Computed distance to the site's neighbours and substitution energy across point defects in crystals that contain oxygen

We report the distance to the site's neighbours and substitution energy of 10 point defects in crystals that contain oxygen, calculated at the PBE+D3(BJ) level with SIESTA.

```
crystal   crystal structure                      defect  mean distance to neighbours (Å)  substitution energy (eV)
Mg3Zn5O8               Imm2  Cd-doped, cell of 32 atoms                           2.1824                     3.541
ZnO               rock salt  Sb-doped, cell of 54 atoms                           2.2779                     3.382
IClO                    R-3   N-doped, cell of 36 atoms                           2.0621                     3.053
Cu2O                  Pn-3m   N-doped, cell of 24 atoms                           1.8046                     2.139
LiO                P6_3/mmc   S-doped, cell of 32 atoms                           1.7642                     1.659
Zn3CdO4                 R3m  Li-doped, cell of 32 atoms                           1.9957                     0.517
MgZn5O6                P31m   F-doped, cell of 36 atoms                           2.1886                     0.231
Mg3ZnO4               Pm-3m  Li-doped, cell of 32 atoms                           2.1484                    -0.099
Na2O           antifluorite  Li-doped, cell of 48 atoms                           2.2684                    -0.418
ZnCd3O4               P-43m  Mg-doped, cell of 32 atoms                           2.0017                    -2.517
```

- Across these crystals, distance to the site's neighbours does not follow substitution energy in any evident way.
- We find the smallest distance to the site's neighbours for S-doped LiO, 1.7642 Å, and the largest for Sb-doped ZnO, 2.2779 Å.
- The 6 crystals that contain zinc have a mean distance to the site's neighbours of 2.1324 Å, the others 1.9748 Å.